Crystals of space group I-4m2, calculated minimum direct gap, volume per atom and formation energy

For 17 crystals of space group I-4m2, the minimum direct gap, volume per atom and formation energy were calculated with HSE06 using VASP. The results are given below.

```
crystal      minimum direct gap (eV)  volume per atom (Å³)  formation energy (eV/atom)
In2CuAsSe2                     0.542                 25.94                       -0.51
Al4GaSb2As3                    1.408                 25.24                       -0.46
Mg3Hg2Se5                      1.438                 27.55                       -0.97
Ga3As2P                        1.755                 22.01                       -0.48
Al4GaAs3N2                     1.875                 17.10                       -0.52
Al2AgAsSe2                     1.888                 24.17                       -0.71
Al4GaAs3P2                     2.304                 21.82                       -0.62
Sc2AgAsSe2                     2.424                 28.02                       -1.15
Al3As2P                        2.537                 22.02                       -0.66
Mg4CdSe3S2                     3.049                 25.25                       -1.33
Be4CdSe3S2                     3.117                 17.83                       -0.91
SiGeSn2O8                      3.683                 10.95                       -1.88
TiSiO4                         4.093                  9.95                       -2.95
TiGeO4                         4.328                 10.92                       -2.45
TiSnO4                         4.363                 12.54                       -2.42
Ti2SiGeO8                      4.453                  9.99                       -2.64
Zr2SiGeO8                      6.793                 11.30                       -3.02
```

Across the table, the minimum direct gap generally falls as the formation energy rises. The tendency does not hold for Al4GaAs3P2 and Mg3Hg2Se5. The formation energy of Al4GaAs3P2 is higher, -0.62 eV/atom against -0.97 eV/atom, but its minimum direct gap, 2.304 eV, is larger than that of Mg3Hg2Se5, 1.438 eV. For the 6 crystals that contain oxygen, the mean formation energy is -2.56 eV/atom. For the remaining crystals it is -0.76 eV/atom.